**Results for crystals that contain lithium: Young's modulus and maximum zone-centre phonon frequency without LO shift**

The following table holds the Young's modulus and maximum zone-centre phonon frequency without LO shift of 8 crystals that contain lithium. All values come from calculations with PET-OMAD-S in UPET.

```
crystal     structure  Young's modulus (GPa)  max. phonon at Γ, no LO shift (cm⁻¹)
Li2CrO4          Cmcm                     65                                   953
Li3P         P6_3/mmc                     80                                   485
Li2NbBiO6         R-3                    178                                   752
LiAuTe           Fddd                     16                                   315
Li2InPb        P4/mmm                     42                                   295
LiAl2Pt       Heusler                    132                                   418
LiW2O6          Fm-3m                    295                                   994
Li2NbSbSe6        R-3                     47                                   324
```

LiW2O6 gives the highest Young's modulus, 295 GPa. At the other end, LiAuTe gives 16 GPa. The Young's modulus and the maximum zone-centre phonon frequency without LO shift tend to move together: where the Young's modulus is higher, the maximum zone-centre phonon frequency without LO shift is usually higher too. A comparison of LiAl2Pt and Li2CrO4 runs against this tendency. LiAl2Pt has the higher Young's modulus of the two (132 GPa against 65 GPa), while its maximum zone-centre phonon frequency without LO shift (418 cm⁻¹) is lower than that of Li2CrO4 (953 cm⁻¹). The 3 crystals that contain oxygen have a mean Young's modulus of 179 GPa, and the others have one of 63 GPa.